### Volume per atom and density of crystals that contain strontium

Here are 9 crystals that contain strontium with their volume per atom and density. The values come from PBE calculations run in VASP. The mean atomic mass column isn't a calculated result. It follows directly from the formula.

```
crystal      structure  mean atomic mass (u)  volume per atom (Å³)  density (g/cm³)
Sr2Ca     antifluorite                    72                 62.79              1.9
Sr2Sc      cubic Laves                    73                 42.49              2.9
Sr3O            P4/mmm                    70                 35.88              3.2
SrBr3            Fm-3m                    82                 30.04              4.5
Sr3W4            Pm-3m                   143                 29.20              8.1
SrB2Te4           I422                    89                 29.07              5.1
Sr2MgAl3      P6_3/mmc                    47                 25.15              3.1
SrAlO4            P4mm                    30                 23.73              2.1
SrO                 C2                    52                 22.23              3.9
```

The density runs from 1.9 g/cm³ for Sr2Ca up to 8.1 g/cm³ for Sr3W4. Density and mean atomic mass tend to move together here. The crystals with a higher density mostly show a higher mean atomic mass. Sr2MgAl3 and Sr2Ca go against this. Sr2MgAl3 has the higher density of the two (3.1 g/cm³ against 1.9 g/cm³), yet its mean atomic mass is lower: 47 u against 72 u. Density is mean atomic mass over volume per atom. For Sr2Ca the atoms are heavier than for Sr2MgAl3, but the volume per atom is larger too, 62.79 Å³ against 25.15 Å³, and by enough to make Sr2Ca the less dense of the two.